Listed here are the minimum direct gap and mean nearest-neighbour distance of 7 crystals that contain germanium. All values were obtained from rev-vdW-DF2 calculations run in CP2K 2026.2.

```
crystal     structure  minimum direct gap (eV)  mean nearest-neighbour distance (Å)
Si2GeO6            C2                      4.6                               1.6468
Si5GeN8           I-4                      3.7                               1.7578
SiGe3C4          P3m1                      1.4                               1.8515
Si6GeSn         P-42m                      0.2                               2.4215
ScGe2SbS5        P3m1                      0.8                               2.6377
Ge6Te2SeS3       C2/m                      0.2                               2.7228
Sc2Ge2Se5       P-3m1                      0.8                               2.7335
```

Where a crystal has a larger minimum direct gap than another, its mean nearest-neighbour distance is in most cases smaller. A counterexample is given by Sc2Ge2Se5 and Si6GeSn. Although Sc2Ge2Se5 has the larger minimum direct gap (0.8 eV against 0.2 eV), a larger mean nearest-neighbour distance is obtained for it (2.7335 Å against 2.4215 Å). In terms of mean nearest-neighbour distance, Sc2Ge2Se5 comes out on top with 2.7335 Å, and Si2GeO6 at the bottom with 1.6468 Å.